How crystals that contain boron compare in volume per atom and density

Here are 10 crystals that contain boron with their volume per atom and density. Every value comes from a PBEsol calculation run in VASP 6.6.1.

| crystal | structure | volume per atom (Å³) | density (g/cm³) |
|---|---|---|---|
| Al2GaBAs4 | P3m1 | 20.53 | 4.390 |
| AgBS2 | R3m | 15.90 | 4.771 |
| In2B2AsP3 | R3m | 17.95 | 4.846 |
| AlB3Sb2As2 | Cmm2 | 18.18 | 5.169 |
| Y6ScBN8 | P2/m | 13.02 | 5.589 |
| In3BAs4 | Amm2 | 24.19 | 5.620 |
| CdB | P6_3/mmc | 14.82 | 6.904 |
| HfTiBC | Pc | 10.91 | 9.478 |
| TaVB2 | Amm2 | 10.06 | 10.459 |
| ThWB4 | Cmmm | 11.16 | 11.390 |

Here density and volume per atom pull in opposite directions. Where the density is higher, the volume per atom is usually smaller. Not every crystal fits. In3BAs4 has a density of 5.620 g/cm³ and AgBS2 one of 4.771 g/cm³, so the density of In3BAs4 is higher. Yet the volume per atom of In3BAs4 is larger: 24.19 Å³ against 15.90 Å³. In3BAs4 is the denser of the two even though each of its atoms has more room. The reason is that its atoms are heavier on average, 82 u against 46 u for AgBS2. Density is mean atomic mass divided by volume per atom, so the heavier atoms more than make up for the extra volume. These calculations say nothing about whether each crystal can be made in practice. Some of them exist only on paper.